Calculated values, HSE06@PBE in GPAW 26.7.0: minimum direct gaps for 13 crystals of three elements, one row per crystal. The structures are not relaxed at this level. I took them from a PBE relaxation done beforehand. Mean atomic masses follow from the formulas alone.

| crystal | minimum direct gap (eV) | mean atomic mass (u) |
|---|---|---|
| AlBi3O6 (Cm) | 2.77 | 74.99 |
| Cd5Te3Se2 (Cm) | 1.07 | 110.28 |
| MgCd2Te3 (P6_3mc) | 1.73 | 105.32 |
| Ag2ICl (R-3m) | 1.73 | 94.52 |
| Y4S5O (Cm) | 3.29 | 53.19 |
| Ag3AsSe3 (R3c) | 1.95 | 90.78 |
| Mg3CdF8 (Pm-3m) | 6.89 | 28.11 |
| KBS2 (R3m) | 1.25 | 28.51 |
| TlAu3S2 (C2/m) | 1.49 | 143.23 |
| MgSiO3 (Ibam) | 6.45 | 20.08 |
| CsKTe3 (Cmc2_1) | 0.91 | 110.96 |
| AlGaS3 (R-3) | 2.47 | 38.58 |
| GaInO3 (R3c) | 3.04 | 46.51 |

The minimum direct gap runs from 0.91 eV for CsKTe3 up to 6.89 eV for Mg3CdF8. The mean atomic mass and the minimum direct gap tend to move in opposite directions in this table, although a few rows break the pattern.

One exception is AlBi3O6: its mean atomic mass is higher than that of KBS2 (74.99 u against 28.51 u), yet its minimum direct gap is larger (2.77 eV against 1.25 eV). There is one more case of this kind. Although the mean atomic mass of Y4S5O (53.19 u) is higher than that of AlGaS3 (38.58 u), the minimum direct gap of Y4S5O is larger, 3.29 eV compared with 2.47 eV for AlGaS3. Taking only the 3 crystals that contain magnesium, I get a mean minimum direct gap of 5.02 eV. The others give 2.00 eV.